**Calculated minimum direct gap and effective electron mass of crystals of 5 elements**

In the following table I have gathered the minimum direct gap and effective electron mass of 8 crystals of 5 elements, which were obtained from PBE calculations carried out in CP2K 2026.2. All calculations were done on structures that had previously been relaxed with PBEsol. Unlike the other columns, the mean atomic mass was not calculated but taken from the formula of each crystal.

| crystal | structure | minimum direct gap (eV) | electron mass (mₑ) | mean atomic mass (u) |
|---|---|---|---|---|
| Al5Ga2InSb2As6 | Pm | 0.629 | 0.071 | 67.6 |
| CaScPbBiO6 | F-43m | 2.042 | 0.487 | 59.7 |
| Lu4ScAl2GaO12 | R3 | 3.808 | 0.446 | 53.0 |
| ZrTiGePbO6 | Pmm2 | 2.769 | 0.408 | 51.5 |
| CsLiTaNbO6 | R3m | 2.579 | 1.207 | 51.0 |
| SiGeSnPbO8 | Imm2 | 0.439 | 0.154 | 46.2 |
| Sc2AlGaCd2O8 | Pm | 2.084 | 0.391 | 38.5 |
| SiGeSnCO8 | Imm2 | 1.952 | 0.376 | 30.0 |

There is a tendency in the table for a larger effective electron mass to go together with a larger minimum direct gap, even if not every crystal fits it. Not all crystals fit this pattern, as the case of CaScPbBiO6 and ZrTiGePbO6 shows: the effective electron mass of CaScPbBiO6 is larger (0.487 mₑ against 0.408 mₑ), while its minimum direct gap is smaller (2.042 eV against 2.769 eV).